Listed here are 12 crystals of space group Immm that contain carbon with their minimum optical phonon frequency, lattice parameter b, maximum zone-centre phonon frequency without LO shift and mean nearest-neighbour distance. All values were calculated with PET-OMAD-S in UPET.

```
crystal    min. optical phonon at Γ (cm⁻¹)   b (Å)  max. phonon at Γ, no LO shift (cm⁻¹)  mean nearest-neighbour distance (Å)
Ta2GeC                               125.5  5.1283                                   803                               2.2593
Ta2VC3                                49.6  4.3614                                   715                               2.1527
HfTa2V2C5                            100.3  4.3813                                   697                               2.1261
TiTa2C3                              133.2  4.3899                                   682                               2.1855
Hf2Nb3CN4                            −41.3  4.4014                                   678                               2.1941
NbMo3SiC3                           −146.2  4.6000                                   675                               2.1696
ZrTa4C5                               85.2  4.4794                                   661                               2.2222
Hf2TiC3                              148.8  4.5261                                   660                               2.2329
HfTa2C3                              119.9  4.4874                                   655                               2.2300
ZrTa2C3                              119.7  4.5063                                   644                               2.2294
TaNb2C3                              101.4  4.4425                                   641                               2.2119
TiNb2C3                              174.6  4.4005                                   631                               2.1858
```

In general, a larger mean nearest-neighbour distance goes with a larger lattice parameter b in this table, though not in every case. One case against the tendency: ZrTa4C5, with a larger mean nearest-neighbour distance than NbMo3SiC3 (2.2222 Å against 2.1696 Å), has a lattice parameter b of 4.4794 Å, which is smaller than the 4.6000 Å of NbMo3SiC3. The lattice parameter b shows no steady trend along TiTa2C3 4.3899 Å, ZrTa2C3 4.5063 Å, HfTa2C3 4.4874 Å, where a single element is replaced by the next one down its group. Negative entries in this table stand for imaginary frequencies. A structure with such a mode is not stable in the form shown.